For 15 crystals that contain oxygen the formation energy and band gap on the k-point mesh were computed with PBE+U, using VASP 6.6.1, and the results are listed below. Zero stands for any gap under 0.1 eV.

| crystal | formation energy (eV/atom) | gap on the k-point mesh (eV) |
|---|---|---|
| Y4Hf3MnO14 (R-3m) | -3.740 | 1.9 |
| Sr3CoGe5O14 (P321) | -2.462 | 1.9 |
| ZrZnNiO4 (C2) | -2.369 | 3.0 |
| BaHfNi2O6 (R-3c) | -2.299 | 0.0 |
| V4Bi2O11 (C2/m) | -2.234 | 1.1 |
| V8ZnCu3O16 (C2) | -2.136 | 0.0 |
| CaCr3CoO8 (R-3m) | -2.119 | 0.0 |
| MnCrGaO4 (Imma) | -2.018 | 0.0 |
| TiFe5O8 (R-3m) | -2.008 | 1.2 |
| Rb4V2O5 (P2_1/c) | -1.944 | 1.0 |
| Cr2SeO4F2 (C2/c) | -1.864 | 1.2 |
| MnZn2Cr2O8 (P2_1/c) | -1.797 | 0.5 |
| V3In3Ni2O14 (P31m) | -1.647 | 0.3 |
| Rb2Fe2O3 (Pnma) | -1.539 | 2.1 |
| NaMn3Co4O12 (Im-3) | -1.523 | 0.0 |

The formation energy does not say much about the band gap on the k-point mesh here. The two do not follow any clear pattern. Rb2Fe2O3 and NaMn3Co4O12 almost match in formation energy (-1.539 eV/atom, -1.523 eV/atom), and still the band gap on the k-point mesh separates them clearly (2.1 eV, 0.0 eV).